**Table of mean nearest-neighbour distance and density for crystals that contain germanium**

The values below are calculated, not measured. They give the mean nearest-neighbour distance and density of 13 crystals that contain germanium, from PBE runs in VASP 6.6.1. Unlike the other columns, the mean atomic mass follows directly from the formula.

| crystal | structure | mean nearest-neighbour distance (Å) | mean atomic mass (u) | density (g/cm³) |
|---|---|---|---|---|
| Si6Ge5C | P3m1 | 2.289 | 45.3 | 3.8 |
| La2CdGeO6 | P4/mmm | 2.126 | 55.9 | 6.8 |
| BaZrAl4Si3Ge | Pm | 2.586 | 49.3 | 3.8 |
| Si5GeSn2 | R3m | 2.451 | 56.3 | 3.8 |
| Ge2PbSe3 | P-3m1 | 2.890 | 98.2 | 6.5 |
| CdRh2Ge3 | Fmm2 | 2.644 | 89.4 | 8.7 |
| GeSn | Pmm2 | 2.662 | 95.7 | 5.3 |
| ZrTaGe2 | R-3m | 2.661 | 104.4 | 9.0 |
| Si5GePb2 | Cm | 2.488 | 78.4 | 5.1 |
| Zr2HfGeS8 | C222 | 2.470 | 57.5 | 3.9 |
| GeSnSb2Se5 | Cm | 2.691 | 92.2 | 5.4 |
| LuCo6Ge6 | P6/mmm | 2.463 | 74.2 | 9.2 |
| Al3Ni5Ge2 | P4/mmm | 2.522 | 52.0 | 6.9 |

Of all crystals here, Ge2PbSe3 has the largest mean nearest-neighbour distance. Its value is 2.890 Å. The smallest mean nearest-neighbour distance belongs to La2CdGeO6, with 2.126 Å. The mean atomic mass and the mean nearest-neighbour distance tend to rise together. A higher mean atomic mass usually comes with a larger mean nearest-neighbour distance. Among the departures from this tendency is LuCo6Ge6. Its mean atomic mass of 74.2 u exceeds the 49.3 u of BaZrAl4Si3Ge, whereas its mean nearest-neighbour distance (2.463 Å) is smaller than the 2.586 Å found for BaZrAl4Si3Ge.

Expect PBE to give slightly larger volumes than measured. This makes the densities slightly too low. Not every crystal here may be possible to make. Calculations of this kind cannot tell, and some are known only on paper.